Calculated density, cohesive energy and volume per atom of crystals of two elements

The table lists the density, cohesive energy and volume per atom of 8 crystals of two elements, calculated with PBE+D3(BJ) in the unnamed code.

```
crystal	structure	density (g/cm³)	cohesive energy (eV/atom)	volume per atom (Å³)
MgF2	Pa-3	3.35	4.9	10.28
HfO2	Pca2_1	10.38	7.9	11.22
CoSi2	fluorite	5.12	5.6	12.44
AlIr	CsCl type	13.68	6.9	13.30
Ti3Al	P6_3/mmc	4.45	5.7	15.91
TiS2	P-3m1	3.45	5.5	17.96
ZnS	P6_3mc	4.17	3.2	19.42
AlCl3	C2/m	2.46	3.7	22.47
```

Crystals with a higher density tend to have a higher cohesive energy as well. An exception to this tendency is ZnS: its density is higher than that of MgF2 (4.17 g/cm³ against 3.35 g/cm³), yet its cohesive energy is lower (3.2 eV/atom against 4.9 eV/atom). The cohesive energy ranges from 3.2 eV/atom for ZnS to 7.9 eV/atom for HfO2.